**Computed Poisson's ratio and Young's modulus of crystals that contain silicon**

For 6 crystals that contain silicon we compute the Poisson's ratio and Young's modulus with PBE+D3(BJ) in SIESTA. The table gives the values.

```
crystal	Poisson's ratio	Young's modulus (GPa)
KAgSiF6 (F-43m)	0.37	38
Mg6SiGeSn (Imm2)	0.19	103
Mg6SiGe2 (Immm)	0.18	117
MgSiN2 (R3m)	0.29	191
MgSiN2 (P3m1)	0.27	214
ZnSiN2 (R-3m)	0.26	375
```

Comparing the Poisson's ratio with the Young's modulus, we see no consistent pattern. The Young's modulus is highest for ZnSiN2, at 375 GPa, and lowest for KAgSiF6, at 38 GPa. Grouping the 3 crystals that contain nitrogen gives a mean Young's modulus of 260 GPa. Outside this group the mean is 86 GPa.